# A look at electronic permittivity, lattice thermal conductivity at 300 K and elastic constant C33 in crystals that contain selenium

Here are 9 crystals that contain selenium, with their electronic permittivity, lattice thermal conductivity at 300 K and elastic constant C33 as calculated with PBEsol using VASP 6.6.1.

```
crystal	electronic relative permittivity	lattice thermal conductivity at 300 K (W/(m K))	C33 (GPa)
CsLiSe (P4/nmm)	4.602	1.3	28.4
AlPSe4 (I-4)	7.307	2.0	35.2
BPSe4 (I-4)	8.502	5.7	50.8
Na6SeS2 (I4/mmm)	3.696	3.2	52.5
RbBiSe2 (R-3m)	9.280	1.6	57.9
MgZn2Se3 (I-4m2)	6.377	12.1	79.2
Li6SeS2 (I4/mmm)	4.133	7.8	79.8
ZnBeTeSe (P3m1)	7.377	21.1	137.3
Be2SeS (I-42d)	5.799	58.1	144.5
```

By and large, the higher the elastic constant C33, the higher the lattice thermal conductivity at 300 K. Not every pair fits. With an elastic constant C33 of 57.9 GPa, RbBiSe2 is ahead of BPSe4 at 50.8 GPa, but its lattice thermal conductivity at 300 K of 1.6 W/(m K) is lower than the 5.7 W/(m K) of BPSe4. Split the table in two. The 3 crystals that contain sulfur average 23.0 W/(m K) in lattice thermal conductivity at 300 K, the remainder 7.3 W/(m K). Be2SeS tops the list for lattice thermal conductivity at 300 K with 58.1 W/(m K), while CsLiSe comes last with 1.3 W/(m K).